Distance to the site's neighbours, substitution energy and change in volume per atom of point defects in crystals that contain iron

Calculations with SevenNet-l3i5 in SevenNet 0.13.0 gave distance to the site's neighbours, substitution energy and change in volume per atom for 14 point defects in crystals that contain iron, as tabulated below.

```
crystal    crystal structure                      defect  mean distance to neighbours (Å)  substitution energy (eV)  change in volume (%)
Al2Fe6C               P4/mmm  Co-doped, cell of 36 atoms                           1.8821                      -0.2                 0.234
SrMg2FeH8              P-3m1  Bi-doped, cell of 36 atoms                           2.2122                       2.3                 4.880
FeCo               CsCl type  Si-doped, cell of 32 atoms                           2.3427                      -1.8                -2.897
GaFe               CsCl type  Si-doped, cell of 32 atoms                           2.4244                      -0.5                -1.262
Fe2CoNi5                Pmmm  Cr-doped, cell of 32 atoms                           2.4757                      -0.1                -0.043
FeCo2Ge              Heusler  Al-doped, cell of 32 atoms                           2.4781                      -0.7                -0.087
FeNi                  P4/mmm  Co-doped, cell of 32 atoms                           2.4974                       0.1                -0.132
HfFe2            cubic Laves  Zn-doped, cell of 24 atoms                           2.5053                       0.5                 0.464
MnAlFe2              Heusler  Cu-doped, cell of 32 atoms                           2.5155                       1.0                 0.799
Fe2As                 P4/nmm  Ni-doped, cell of 24 atoms                           2.5243                       0.1                 0.473
Fe                       bcc  Pt-doped, cell of 32 atoms                           2.5637                      -1.4                 3.695
FeCoPt2               P4/mmm  Ga-doped, cell of 32 atoms                           2.7154                      -1.2                -0.038
ScFe2            cubic Laves  Mg-doped, cell of 24 atoms                           2.9137                       0.7                -0.679
NaFeAs                P4/nmm  Cd-doped, cell of 24 atoms                           2.9617                       0.7                 0.543
```

Knowing distance to the site's neighbours gives no clear indication of change in volume per atom for these crystals. Values of distance to the site's neighbours range from 1.8821 Å for Co-doped Al2Fe6C to 2.9617 Å for Cd-doped NaFeAs.